The degree of spin polarisation near the Fermi level and maximum atomic spin moment given here for 15 crystals of two elements were obtained by calculation, with WC as the method and FLEUR as the code. Structural relaxation was carried out earlier with PBEsol, and the relaxed structures served as input for these calculations.

| crystal | structure | degree of spin polarisation (%) | max. spin moment of an atom (μB) |
|---|---|---|---|
| MnO | rock salt | 30 | 4.03 |
| FePt3 | R-3m | 3 | 2.88 |
| FeCo | P2_1/m | 62 | 2.56 |
| FeTe | rock salt | 77 | 2.53 |
| Fe2Ni | CdI2 type | 19 | 2.39 |
| GaFe3 | Fm-3m | 36 | 2.38 |
| CoPd | WC type | 73 | 1.92 |
| CoCu3 | Cmme | 47 | 1.71 |
| Co2Cu | I4/mcm | 69 | 1.67 |
| CoCu | P3m1 | 43 | 1.59 |
| In4Mo | Immm | 3 | 0.90 |
| CrC | rock salt | 37 | 0.65 |
| TiCu | CsCl type | 1 | 0.56 |
| YNi5 | P6/mmm | 20 | 0.34 |
| GaNi3 | Cu3Au type | 41 | 0.28 |

No clear connection between the degree of spin polarisation near the Fermi level and the maximum atomic spin moment can be seen in these results.